We calculated the lattice parameter c and mean nearest-neighbour distance of 18 crystals of the NiAs type with PET-OMat-S. The calculations were run in UPET. The results are in the table. The mean atomic mass follows from the formula alone. It is not a result of the calculations.

| crystal | c (Å) | mean atomic mass (u) | mean nearest-neighbour distance (Å) |
|---|---|---|---|
| SiC | 4.756 | 20 | 2.04 |
| TaC | 5.559 | 96 | 2.28 |
| InN | 5.714 | 64 | 2.38 |
| NiGe | 4.937 | 66 | 2.44 |
| FeAs | 4.945 | 65 | 2.44 |
| BeSe | 5.548 | 44 | 2.46 |
| VAs | 6.503 | 63 | 2.50 |
| AlIr | 5.827 | 110 | 2.52 |
| PdS | 5.858 | 69 | 2.54 |
| ZnCo | 8.340 | 62 | 2.57 |
| PtS | 5.533 | 114 | 2.57 |
| FePd | 8.682 | 81 | 2.68 |
| NaS | 8.247 | 28 | 2.84 |
| CrTe | 6.340 | 90 | 2.86 |
| ZnTe | 6.670 | 96 | 2.89 |
| MgTe | 6.887 | 76 | 2.99 |
| SmTe | 7.710 | 139 | 3.17 |
| BaS | 7.836 | 85 | 3.24 |

FePd has the largest lattice parameter c in the table, at 8.682 Å. SiC has the smallest lattice parameter c, at 4.756 Å. In most cases, a larger mean nearest-neighbour distance goes with a larger lattice parameter c. There may be exceptions. Compare ZnTe with ZnCo. The mean nearest-neighbour distance is larger for ZnTe (2.89 Å) than for ZnCo (2.57 Å). But the lattice parameter c of ZnTe (6.670 Å) is smaller than that of ZnCo (8.340 Å). MgTe and FePd are also an exception. MgTe has the larger mean nearest-neighbour distance (2.99 Å against 2.68 Å), but its lattice parameter c is smaller (6.887 Å against 8.682 Å). PdS and ZnCo have almost the same mean nearest-neighbour distance, 2.54 Å and 2.57 Å. But their lattice parameter c is clearly different: 5.858 Å for PdS and 8.340 Å for ZnCo.